### Results for point defects in crystals that contain nitrogen: defect formation energy, outward shift of the neighbours and maximum shift of a host atom

Calculated defect formation energy, outward shift of the neighbours and maximum shift of a host atom for 13 point defects in crystals that contain nitrogen are given in the table. The calculations used PBEsol as implemented in VASP.

```
crystal    crystal structure                                                                         defect  defect formation energy (eV)  mean outward shift of neighbours (Å)  max. shift of a host atom (Å)
AlIn5N6                 P3m1                              Al-on-In antisite (site 4 of 5), cell of 36 atoms                        -2.764                                  -0.2                          0.233
Sc3AlN4                 Pmmm  Sc-on-Al antisite, +0.75% biaxial strain in the (100) plane, cell of 32 atoms                        -1.915                                   0.1                          0.074
Sc2AlInN4               P3m1                                            Sc-on-Al antisite, cell of 32 atoms                        -1.330                                   0.1                          0.144
B2PN                     R3m                                              B-on-P antisite, cell of 52 atoms                         0.505                                  -0.2                          0.171
Mg4HfN4                P-43m                              Hf-on-Mg antisite (site 1 of 2), cell of 36 atoms                         1.096                                   0.0                          0.112
HfGe5N8                  I-4                            N vacancy (next to 2 Ge and 1 Hf), cell of 27 atoms                         1.607                                  -0.2                          0.314
ZrHfN2                P4/mmm                                                   Hf vacancy, cell of 31 atoms                         2.960                                   0.1                          0.082
Ga3AlN4                 Amm2                                     N vacancy (next to 4 Ga), cell of 31 atoms                         3.723                                  -0.1                          0.088
ScAl2InN4               P3m1                            N vacancy (next to 3 Al and 1 In), cell of 31 atoms                         4.218                                   0.0                          0.337
BN                  wurtzite          N vacancy, +1.5% biaxial strain in the (0001) plane, cell of 35 atoms                         5.455                                   0.1                          0.065
Zr4C3N                 Pm-3m                             Zr vacancy (next to 4 C and 2 N), cell of 31 atoms                         7.420                                   0.1                          0.128
Y3Sc2InN6               P2/m                                                   Sc vacancy, cell of 23 atoms                         9.233                                   0.2                          0.246
Al7GaN8                 Pmm2                                     Al vacancy (site 4 of 5), cell of 31 atoms                         9.431                                   0.2                          0.250
```

Comparing the maximum shift of a host atom with the defect formation energy across the table, no consistent relation emerges. The 4 crystals that contain indium have a mean maximum shift of a host atom of 0.240 Å, against 0.143 Å for the others. The N vacancy in BN shows the smallest maximum shift of a host atom (0.065 Å), and the N vacancy in ScAl2InN4 the largest (0.337 Å). The defects are neutral, and their energies refer to atoms exchanged with the pure elements.